For 10 crystals of space group P4/nmm, the maximum zone-centre phonon frequency without LO shift and band gap were calculated with AM05, using SIESTA, and are given in the following table.

| crystal | max. phonon at Γ, no LO shift (cm⁻¹) | band gap (eV) |
|---|---|---|
| KTiBiO4 | 861.19 | 2.3 |
| KCdSb | 149.84 | 0.0 |
| LaAgSO | 459.24 | 1.4 |
| KMgSb | 269.60 | 1.4 |
| SrGeN2 | 731.39 | 0.0 |
| KMgBi | 253.17 | 0.5 |
| KMgAs | 298.82 | 1.2 |
| ZrSiS | 377.60 | 0.0 |
| KMgP | 348.23 | 1.8 |
| NbSiAs | 435.30 | 0.0 |

A relation between the maximum zone-centre phonon frequency without LO shift and the band gap is not apparent from these data. The series KMgP 1.8 eV, KMgAs 1.2 eV, KMgSb 1.4 eV, KMgBi 0.5 eV differs in one element only, taken from successive periods of the same group. The band gap is not monotonic along it.